## Calculated maximum atomic spin moment and gap between filled and empty levels of point defects in crystals that contain calcium

The table below lists the maximum atomic spin moment and gap between filled and empty levels of 6 point defects in crystals that contain calcium, calculated with LAK in VASP 6.6.1. The crystal structures used in these calculations had previously been relaxed with PBE.

```
crystal   crystal structure                                      defect  max. spin moment of an atom (μB)  gap between filled and empty levels (eV)
CaMgF4                 Cmmm                  Sb-doped, cell of 24 atoms                               0.4                                      1.83
Ca2WMoO8                 C2                                     6.25% N                               0.6                                      1.47
CaGa4O7                C2/c  Ga vacancy (site 1 of 2), cell of 23 atoms                               0.7                                      0.75
Ca4ZnO5                I4/m                                    8.33% Ga                               0.3                                      0.73
CaSe              rock salt                   P-doped, cell of 32 atoms                               0.3                                      0.00
Ca2SiCO6                R32                                      25% Na                               0.2                                      0.00
```

With 0.7 μB, the maximum atomic spin moment of the Ga vacancy in CaGa4O7 is the largest in the table. That of Ca2SiCO6 with 25% Na, 0.2 μB, is the smallest. A crystal with a larger maximum atomic spin moment usually also has a larger gap between filled and empty levels, with some exceptions. The comparison of the Ga vacancy in CaGa4O7 with Sb-doped CaMgF4 departs from the trend: the maximum atomic spin moment is 0.7 μB for the Ga vacancy in CaGa4O7 and 0.4 μB for Sb-doped CaMgF4, but the gap between filled and empty levels is 0.75 eV and 1.83 eV, so the Ga vacancy in CaGa4O7 has the smaller value.